This entry gives the calculated density and Fermi velocity for 9 crystals of two elements, obtained with r2SCAN in GPAW.

| crystal | density (g/cm³) | mean Fermi velocity (×10⁵ m/s) |
|---|---|---|
| VS (NiAs type) | 5.15 | 3.4 |
| CoTe (NiAs type) | 9.03 | 3.6 |
| PtRu3 (Imm2) | 14.78 | 4.0 |
| ZrCu (P4/nmm) | 7.41 | 5.0 |
| YAl (CsCl type) | 4.12 | 6.0 |
| GaSi (zinc blende) | 3.63 | 7.9 |
| Al2Au (antifluorite) | 7.63 | 11.3 |
| LiAu (CsCl type) | 11.29 | 11.8 |
| AlAu (Cmmm) | 10.88 | 13.8 |

No clear pattern connects the densities in this table with the Fermi velocities. No crystal here exceeds PtRu3 in density (14.78 g/cm³), and none falls below GaSi (3.63 g/cm³).